### Calculated maximum gap near the Fermi level and change in volume per atom of gold-doped crystals

The table lists the maximum gap near the Fermi level and change in volume per atom of 8 gold-doped crystals, calculated with PBEsol in Quantum ESPRESSO.

| crystal | crystal structure | defect | max. gap near the Fermi level (eV) | change in volume (%) |
|---|---|---|---|---|
| ZnCl2 | I-42d | Au-doped, cell of 30 atoms | 1.972 | 7.79 |
| Rb2MgF4 | I4/mmm | Au-doped, cell of 35 atoms | 2.768 | 4.74 |
| NiCO3 | R-3c | Au-doped, cell of 40 atoms | 0.546 | 3.99 |
| ScZnInO4 | R3m | Au-doped, cell of 28 atoms | 0.640 | 2.02 |
| ZnPdP4 | Pc | Au-doped, cell of 24 atoms | 0.546 | 1.78 |
| CdS | wurtzite | Au-doped, cell of 36 atoms | 0.698 | -0.67 |
| CdTe | I-4m2 | Au-doped, +0.75% biaxial strain in the (001) plane, cell of 32 atoms | 0.374 | -0.88 |
| Cd2HgS3 | I-4m2 | Au-doped, cell of 30 atoms | 0.221 | -1.10 |

- Of all entries, Au-doped Rb2MgF4 has the largest maximum gap near the Fermi level, at 2.768 eV. Au-doped Cd2HgS3 has the smallest, at 0.221 eV.
- Where the change in volume per atom is larger, the maximum gap near the Fermi level is mostly larger too.
- Au-doped NiCO3 and Au-doped CdS depart from this. Au-doped NiCO3 has the larger change in volume per atom (3.99 % against -0.67 %), yet its maximum gap near the Fermi level is smaller (0.546 eV against 0.698 eV).
- Averaged over the 3 crystals that contain cadmium, the maximum gap near the Fermi level is 0.431 eV. The remaining crystals average 1.294 eV.